The table below collects the effective hole mass and minimum direct gap for 7 crystals of four elements, computed with LDA in Elk 10.4.9. One thing to keep in mind is that the structures were relaxed beforehand with a different method, PBEsol. The mean atomic mass column isn't a calculated result, since it simply follows from the formula.

```
crystal,structure,hole mass (mₑ),mean atomic mass (u),minimum direct gap (eV)
CsKHCl,P4mm,1.035,52.1,2.994
Ca4SbPO,I4mm,0.324,47.0,1.182
AlBSbP,P3m1,0.278,47.6,1.148
YSc2GaN4,C2/m,0.431,38.1,1.071
Cd3PbSeS3,P3m1,0.395,89.9,0.933
NaHfCuN2,P-4m2,1.403,58.6,0.917
ZnCd5Se4S2,P3m1,0.188,84.0,0.439
```

Knowing the effective hole mass of one of these crystals wouldn't let us guess its minimum direct gap with any confidence. If we look down the effective hole mass column, NaHfCuN2 has the largest effective hole mass, 1.403 mₑ, while ZnCd5Se4S2 has the smallest effective hole mass, 0.188 mₑ.